### Table of maximum shift of a host atom, outward shift of the neighbours and defect formation energy for point defects in crystals that contain tantalum

This table holds calculated values for 11 point defects in crystals that contain tantalum. It gives their maximum shift of a host atom, outward shift of the neighbours and defect formation energy. MACE-MPA-0 in MACE 0.3.16 was used.

```
crystal     crystal structure                                             defect  max. shift of a host atom (Å)  mean outward shift of neighbours (Å)  defect formation energy (eV)
TaSiC2                    R3m                Ta-on-Si antisite, cell of 28 atoms                           0.19                                   0.2                        −0.124
TaMo2B6                P6/mmm                       Ta vacancy, cell of 35 atoms                           0.06                                  −0.1                         1.900
TaNbN2                     Cm         Ta vacancy (3-fold site), cell of 23 atoms                           0.18                                   0.1                         1.952
Ta2O5                    C2/m                       Ta vacancy, cell of 27 atoms                           1.16                                   0.1                         6.014
ZrTa4C5                  R-3m         Ta vacancy (site 1 of 2), cell of 29 atoms                           0.07                                   0.1                         4.218
Sr2TaGaO6                I4/m          O vacancy (6-fold site), cell of 29 atoms                           0.57                                  −0.3                         6.037
Ta8Pt                  I4/mmm        Ta vacancy (14-fold site), cell of 26 atoms                           0.21                                   0.0                         2.984
Ta7Nb                   Im-3m                Ta-on-Nb antisite, cell of 32 atoms                           0.01                                   0.0                        −0.004
Sr2CaTa3O9             P4/mmm          O vacancy (site 1 of 4), cell of 29 atoms                           0.35                                  −0.3                         5.166
TiTa2NbC4                 R3m  Nb-on-Ta antisite (site 1 of 2), cell of 32 atoms                           0.02                                   0.0                         0.250
Ta2WC3                   Cmcm                        W vacancy, cell of 23 atoms                           0.13                                   0.0                         1.773
```

The maximum shift of a host atom is largest for the Ta vacancy in Ta2O5 (1.16 Å) and smallest for the Ta-on-Nb antisite in Ta7Nb (0.01 Å). The maximum shift of a host atom and the defect formation energy tend to rise together. A larger maximum shift of a host atom mostly goes with a higher defect formation energy. The Ta-on-Si antisite in TaSiC2 is an exception. Its maximum shift of a host atom is larger than that of the Ta vacancy in TaMo2B6 (0.19 Å against 0.06 Å). But its defect formation energy is lower: −0.124 eV against 1.900 eV.

Defect energies here are for neutral defects. Atoms come from or go to the pure elements.